For this report I calculated the mean nearest-neighbour distance and formation energy of 10 crystals of space group P4/mbm, using MACE-MPA-0 in MACE 0.3.16, and the results are gathered in the table below. The column for mean atomic mass follows from the formula alone and did not need any calculation.

```
crystal    mean nearest-neighbour distance (Å)  mean atomic mass (u)  formation energy (eV/atom)
Mo3B2                                   2.1819                    62                       -0.38
LiTaO3                                  2.0706                    47                       -2.79
Zr3Ga2                                  2.7206                    83                       -0.55
Y3Au2                                   3.0769                   132                       -0.71
GaInTeSe                                2.7126                    98                       -0.42
Hf2AlNi2                                2.5884                   100                       -0.58
La2CdRh2                                2.9230                   119                       -0.68
Sr2TiRuO6                               2.1053                    42                       -2.61
Li3Si2                                  2.5267                    15                       -0.14
Sr2HfTiO6                               2.1346                    50                       -3.42
```

The data suggest that the mean atomic mass tends to increase with the mean nearest-neighbour distance, even if not every crystal follows this. One exception concerns Zr3Ga2 and Hf2AlNi2. The mean nearest-neighbour distance is larger for Zr3Ga2 (2.7206 Å) than for Hf2AlNi2 (2.5884 Å), while the mean atomic mass of Zr3Ga2, at 83 u, is lower than that of Hf2AlNi2, at 100 u. Looking at the mean nearest-neighbour distance, the two ends of the range are Y3Au2 at 3.0769 Å and LiTaO3 at 2.0706 Å.